**Table of maximum gap near the Fermi level, change in volume per atom and distance to the site's neighbours for point defects in crystals that contain tungsten**

Below are maximum gap near the Fermi level, change in volume per atom and distance to the site's neighbours of 10 point defects in crystals that contain tungsten. All values were calculated in VASP with PBE+D3(BJ).

```
crystal	crystal structure	defect	max. gap near the Fermi level (eV)	change in volume (%)	mean distance to neighbours (Å)
W3Se2S4	P3m1	I-doped, cell of 36 atoms	0.485	2.02	2.789
WMoTe2Se2	P3m1	I-doped, cell of 24 atoms	0.448	1.18	2.748
WMoTe2S2	P3m1	12.5% Sb	0.294	1.93	2.694
W2Mo2Te3Se5	P3m1	Nb-doped, cell of 36 atoms	0.209	0.29	2.657
W2Mo2Se3S5	P3m1	As-doped, cell of 36 atoms	0.492	-0.60	2.537
WMoTeS3	P3m1	8.33% Cl	0.292	0.13	2.527
WMoSe2S2	P3m1	Re-doped, cell of 24 atoms	0.437	-1.00	2.462
WSeS	P-3m1	12.5% P	0.625	-1.35	2.427
WMoSe3S	Pmn2_1	8.33% P	0.489	-1.74	2.419
W4Se3S5	Pm	25% V	0.626	-1.36	2.398
```

The largest change in volume per atom belongs to I-doped W3Se2S4, at 2.02 %. The smallest change in volume per atom belongs to WMoSe3S with 8.33% P, at -1.74 %. In most cases a crystal with a larger change in volume per atom also has a larger distance to the site's neighbours. WMoTe2S2 with 12.5% Sb is an exception: its change in volume per atom is larger than that of I-doped WMoTe2Se2 (1.93 % against 1.18 %), yet its distance to the site's neighbours is smaller (2.694 Å against 2.748 Å).